Calculated Fermi velocity, density of states near the Fermi level and net spin moment per atom of crystals of three elements

I used GPAW 26.7.0 with r2SCAN to calculate the Fermi velocity, density of states near the Fermi level and net spin moment per atom of 10 crystals of three elements, and the table lists the results. Before these calculations, I relaxed the crystal structures with PBEsol. The column of mean atomic masses is derived from the formulas alone.

| crystal | mean Fermi velocity (×10⁵ m/s) | DOS within 0.2 eV of the Fermi level (states/eV per atom) | net moment per atom (μB) | mean atomic mass (u) |
|---|---|---|---|---|
| SrFeO2 (P4/mmm) | 3.718 | 0.3 | 0.9 | 43.87 |
| CrFeSe2 (P-3m1) | 2.373 | 0.4 | 0.0 | 66.45 |
| RbMnTe2 (I-4m2) | 4.226 | 0.4 | 1.0 | 98.90 |
| MnZnTe2 (R-3m) | 5.384 | 0.4 | 1.1 | 93.88 |
| Fe2NiPt (Pmmm) | 4.882 | 0.6 | 1.7 | 91.37 |
| V2SbTe (P-6m2) | 3.391 | 0.6 | 1.0 | 87.81 |
| GaCuO2 (P-6m2) | 2.536 | 0.6 | 0.0 | 41.32 |
| Ti2CoCu (P4mm) | 2.462 | 0.8 | 0.3 | 54.55 |
| CoMoSi (half-Heusler) | 1.997 | 1.0 | 0.3 | 60.99 |
| Fe2AsBr (P-6m2) | 1.957 | 1.2 | 1.4 | 66.63 |

The table shows a general trend of higher mean atomic masses in crystals with larger net spin moments per atom. SrFeO2 does not fit this tendency: its net spin moment per atom is larger than that of CrFeSe2 (0.9 μB against 0.0 μB), yet its mean atomic mass is lower (43.87 u against 66.45 u). Another case I found runs against the trend as well. For Fe2AsBr the net spin moment per atom is 1.4 μB and for RbMnTe2 it is 1.0 μB, so Fe2AsBr has the larger net spin moment per atom. Even so, the mean atomic mass of Fe2AsBr, 66.63 u, is lower than that of RbMnTe2, 98.90 u.